Listed below are 10 crystals of two elements with their formation energy, volume per atom and Fermi velocity, as obtained from optB88-vdW calculations in CP2K 2026.2.

```
crystal,structure,formation energy (eV/atom),volume per atom (Å³),mean Fermi velocity (×10⁵ m/s)
TiH2,fluorite,-0.5217,7.234,1.88
VRu,CsCl type,-0.2296,13.528,2.99
MoN,NiAs type,-0.3589,10.331,3.30
LuPt3,Cu3Au type,-1.0941,17.002,3.85
TiMo,CsCl type,-0.0651,15.727,4.07
ZrSi,Cmmm,-0.5146,18.589,4.45
TcN,NiAs type,-0.1278,9.791,5.33
NaPb,R-3m,-0.1238,30.441,7.27
TaSi,Cmmm,-0.1118,15.912,8.09
PdGe,zinc blende,0.0087,22.771,8.67
```

A tendency is seen for the Fermi velocity to be higher where the formation energy is higher. One deviation is found for VRu and LuPt3. The formation energy is −0.2296 eV/atom for VRu and −1.0941 eV/atom for LuPt3, while the Fermi velocity is 2.99 ×10⁵ m/s and 3.85 ×10⁵ m/s, so the Fermi velocity of VRu is lower despite its higher formation energy. The highest formation energy in the table is found for PdGe (0.0087 eV/atom), the lowest for LuPt3 (−1.0941 eV/atom).